For 8 crystals with the rock-salt structure, the elastic constant C12, mean nearest-neighbour distance and density of states near the Fermi level were calculated with WC. The calculations were done in Quantum ESPRESSO. The table shows the results.

```
crystal,C12 (GPa),mean nearest-neighbour distance (Å),DOS within 0.2 eV of the Fermi level (states/eV per atom)
ScS,30.2,2.5776,0.51
VSe,29.8,2.6087,1.46
ScN,106.4,2.2359,0.03
TiN,130.6,2.1062,0.40
InAs,32.9,2.8296,0.56
TaC,135.0,2.2246,0.31
YSb,17.4,3.0601,0.15
VC,141.2,2.0626,0.55
```

The table spans values of the elastic constant C12 from 17.4 GPa to 141.2 GPa. The top value is found for VC. The bottom value is found for YSb. When the mean nearest-neighbour distance is larger, the elastic constant C12 is usually lower. The trend does not hold for InAs and ScS. InAs has a mean nearest-neighbour distance of 2.8296 Å, while ScS has 2.5776 Å. However, InAs has an elastic constant C12 of 32.9 GPa, which is higher than the 30.2 GPa of ScS.